For 9 point defects in crystals that contain aluminium, the distance to the site's neighbours, density of states near the Fermi level and change in volume per atom were calculated with PBE in VASP. The results are listed in the table below.

| crystal | crystal structure | defect | mean distance to neighbours (Å) | DOS within 0.4 eV of the Fermi level (states/eV per atom) | change in volume (%) |
|---|---|---|---|---|---|
| Ti6Al16Ir7 | Fm-3m | Zr-doped, cell of 29 atoms | 3.0879 | 0.47 | 0.8 |
| Nb2AlC | P6_3/mmc | 25% Ga | 2.9856 | 0.39 | 0.1 |
| Al13Os4 | C2/m | 7.69% Cd | 2.9386 | 0.27 | 2.4 |
| AlAg | WC type | 5.56% Pd | 2.8416 | 0.27 | -0.9 |
| Ti2Al3Ru3 | P-4m2 | Pd-doped, cell of 32 atoms | 2.8168 | 0.65 | 0.5 |
| Al2Co | P-3m1 | 12.5% Zn | 2.6751 | 0.70 | 1.5 |
| AlIr | P3m1 | Si-doped, −3% biaxial strain in the (0001) plane, cell of 32 atoms | 2.6454 | 0.55 | -0.2 |
| Al2Ni3Pt3 | Pmmm | 25% Fe, +2.4% biaxial strain in the (001) plane | 2.6262 | 0.74 | -0.1 |
| Al3CoNiRu | P3m1 | 16.7% Pd | 2.5743 | 0.48 | 0.6 |

Sorted by distance to the site's neighbours, the crystals show no systematic order in change in volume per atom. No crystal in the table exceeds the change in volume per atom of Al13Os4 with 7.69% Cd, which is 2.4 %, and none falls below that of AlAg with 5.56% Pd, which is -0.9 %.